For 10 crystals that contain platinum, we calculated Fermi velocity and density of states near the Fermi level with LDA in SIESTA 5.4.2. The results are in the table. Geometries were taken from an earlier relaxation with PBE. Mean atomic masses come from the formulas, not from the calculations.

```json
[
  {"crystal": "Ni2PdPt", "structure": "I4/mmm", "mean atomic mass (u)": 105, "mean Fermi velocity (×10⁵ m/s)": 2.4, "DOS within 0.2 eV of the Fermi level (states/eV per atom)": 1.632},
  {"crystal": "CuPt", "structure": "Cmmm", "mean atomic mass (u)": 129, "mean Fermi velocity (×10⁵ m/s)": 7.6, "DOS within 0.2 eV of the Fermi level (states/eV per atom)": 0.427},
  {"crystal": "NiPtRu2", "structure": "Cmmm", "mean atomic mass (u)": 114, "mean Fermi velocity (×10⁵ m/s)": 3.3, "DOS within 0.2 eV of the Fermi level (states/eV per atom)": 1.611},
  {"crystal": "NiPt3", "structure": "Cu3Au type", "mean atomic mass (u)": 161, "mean Fermi velocity (×10⁵ m/s)": 2.8, "DOS within 0.2 eV of the Fermi level (states/eV per atom)": 1.695},
  {"crystal": "PtRu2", "structure": "Immm", "mean atomic mass (u)": 132, "mean Fermi velocity (×10⁵ m/s)": 4.7, "DOS within 0.2 eV of the Fermi level (states/eV per atom)": 0.847},
  {"crystal": "Fe2PdPt", "structure": "I4/mmm", "mean atomic mass (u)": 103, "mean Fermi velocity (×10⁵ m/s)": 4.1, "DOS within 0.2 eV of the Fermi level (states/eV per atom)": 0.700},
  {"crystal": "FePt3", "structure": "Cu3Au type", "mean atomic mass (u)": 160, "mean Fermi velocity (×10⁵ m/s)": 3.0, "DOS within 0.2 eV of the Fermi level (states/eV per atom)": 1.167},
  {"crystal": "NiPtRu2", "structure": "P3m1", "mean atomic mass (u)": 114, "mean Fermi velocity (×10⁵ m/s)": 3.0, "DOS within 0.2 eV of the Fermi level (states/eV per atom)": 1.363},
  {"crystal": "CoPdPtRu", "structure": "Pmmm", "mean atomic mass (u)": 115, "mean Fermi velocity (×10⁵ m/s)": 2.9, "DOS within 0.2 eV of the Fermi level (states/eV per atom)": 1.678},
  {"crystal": "CoNiPdPt", "structure": "Pmmm", "mean atomic mass (u)": 105, "mean Fermi velocity (×10⁵ m/s)": 2.5, "DOS within 0.2 eV of the Fermi level (states/eV per atom)": 1.554}
]
```

Crystals with a higher Fermi velocity mostly have a lower density of states near the Fermi level. NiPt3 is an exception. Its Fermi velocity is higher than that of Ni2PdPt (2.8 ×10⁵ m/s against 2.4 ×10⁵ m/s), but its density of states near the Fermi level is higher (1.695 states/eV per atom against 1.632 states/eV per atom). This also happens for CoPdPtRu and CoNiPdPt. CoPdPtRu has the higher Fermi velocity, 2.9 ×10⁵ m/s compared with 2.5 ×10⁵ m/s. Still, the density of states near the Fermi level of CoPdPtRu is higher, 1.678 states/eV per atom compared with 1.554 states/eV per atom. Crystals that contain nickel (5 of them) average 2.8 ×10⁵ m/s in Fermi velocity, the rest 4.5 ×10⁵ m/s.